For 12 crystals that contain phosphorus, the formation energy and mean nearest-neighbour distance were calculated with PBEsol+D3, using SIESTA, and are collected in the table.

| crystal | structure | formation energy (eV/atom) | mean nearest-neighbour distance (Å) |
|---|---|---|---|
| Al2PN | Cm | -0.84 | 2.0313 |
| Al3AsP2 | Imm2 | -0.53 | 2.3808 |
| Ga3P2N | Cc | -0.43 | 2.0988 |
| Ga3AsP2 | Imm2 | -0.37 | 2.3698 |
| GaIn2P3 | I-4m2 | -0.24 | 2.4601 |
| In3AsP2 | C222_1 | -0.20 | 2.5609 |
| In3AsP2 | Imm2 | -0.20 | 2.5591 |
| In3AsP2 | Cm | -0.20 | 2.5599 |
| Ga5Sb4P | Imm2 | -0.15 | 2.5353 |
| In6PN5 | Cm | -0.13 | 2.1883 |
| In4SbAsP2 | P-4m2 | -0.13 | 2.6050 |
| AsPTe3 | P2/m | 0.06 | 2.8067 |

The highest formation energy in the table is found for AsPTe3 (0.06 eV/atom), the lowest for Al2PN (-0.84 eV/atom). In general, the formation energy is higher where the mean nearest-neighbour distance is larger. Not all crystals follow this pattern. For In3AsP2 (C222_1), the mean nearest-neighbour distance is 2.5609 Å and thus larger than the 2.1883 Å of In6PN5, while the formation energy of In3AsP2 (C222_1) (-0.20 eV/atom) is lower than that of In6PN5 (-0.13 eV/atom). The mean formation energy is -0.47 eV/atom for the 3 crystals that contain nitrogen and -0.22 eV/atom for all others. The formation energy increases steadily down the group in the series Al3AsP2 -0.53 eV/atom, Ga3AsP2 -0.37 eV/atom, In3AsP2 (Imm2) -0.20 eV/atom, in which only one element is varied.